**Calculated electron mean free path at 300 K and elastic constant C44 of crystals that contain tin**

Calculations with r2SCAN in the unnamed plane-wave code gave the electron mean free path at 300 K and elastic constant C44 shown below for 10 crystals that contain tin.

```
crystal,electron mean free path at 300 K (nm),C44 (GPa)
CoSn (P6/mmm),16.63,78.91
InAuPdSn (P3m1),7.80,44.36
IrSn2 (fluorite),8.86,34.19
SnP (rock salt),10.44,29.65
YSn3 (Cu3Au type),3.68,28.69
SnAs (rock salt),10.39,25.88
AuSn (NiAs type),9.68,25.44
PtSn2 (fluorite),14.17,24.77
CuAgSn (half-Heusler),14.43,24.58
Ag2AuSn (P-6m2),6.64,6.66
```

In this table, the elastic constant C44 and the electron mean free path at 300 K show no clear relation. CoSn has the longest electron mean free path at 300 K in the table, 16.63 nm, and YSn3 the shortest, 3.68 nm.